## Crystals of four elements: elastic constant C11, shear modulus and density

For 14 crystals of four elements, we calculated the elastic constant C11, shear modulus and density. The calculations used PET-MAD-S 1.6 and were carried out in UPET 0.3.1. The calculations did not produce the mean atomic mass. It follows from the formula of each crystal.

| crystal | C11 (GPa) | mean atomic mass (u) | shear modulus (GPa) | density (g/cm³) |
|---|---|---|---|---|
| Ti4MoC2N3 (R3m) | 443.31 | 35.35 | 143.02 | 5.9 |
| LuAgSeS (I4_1md) | 158.45 | 98.47 | 29.04 | 7.4 |
| HfBeAg2S4 (I-42m) | 80.62 | 66.44 | 13.62 | 5.2 |
| CuAgRhIr (P3m1) | 330.13 | 116.64 | 80.06 | 13.5 |
| Ba2ZnWS6 (Fm-3m) | 107.61 | 71.62 | 29.48 | 5.2 |
| Cs2SnPbCl6 (P4/mmm) | 51.41 | 80.44 | 9.68 | 3.8 |
| Zn3Hg3Te4Se2 (P3m1) | 67.72 | 122.19 | 17.60 | 6.8 |
| Ti2CuAuSi4 (P-4m2) | 202.51 | 58.57 | 69.95 | 6.7 |
| Hf4Te3SeS4 (R3m) | 79.30 | 108.66 | 24.24 | 6.7 |
| AlGa2In3Sb6 (P3m1) | 81.52 | 103.45 | 25.10 | 5.4 |
| Ba2ZrPbO6 (P4/mmm) | 273.43 | 66.91 | 86.36 | 7.2 |
| KLiPbN2 (P-4m2) | 102.07 | 56.25 | 15.59 | 5.0 |
| MgCdPb2O6 (R3) | 239.93 | 64.71 | 53.70 | 8.2 |
| Si4SnPbC4 (P3m1) | 272.26 | 48.63 | 32.78 | 5.4 |

In most cases, the crystals with the higher elastic constant C11 also show the higher shear modulus. HfBeAg2S4 and Zn3Hg3Te4Se2 go against this tendency. HfBeAg2S4 has the higher elastic constant C11, 80.62 GPa against 67.72 GPa. Yet its shear modulus is lower, 13.62 GPa against 17.60 GPa. Of all the crystals here, Ti4MoC2N3 has the highest shear modulus, at 143.02 GPa. Cs2SnPbCl6 has the lowest, at 9.68 GPa. A similar elastic constant C11 does not guarantee a similar shear modulus. Ba2ZrPbO6 and Si4SnPbC4 show this, with elastic constant C11 values of 273.43 GPa and 272.26 GPa but shear modulus values of 86.36 GPa and 32.78 GPa.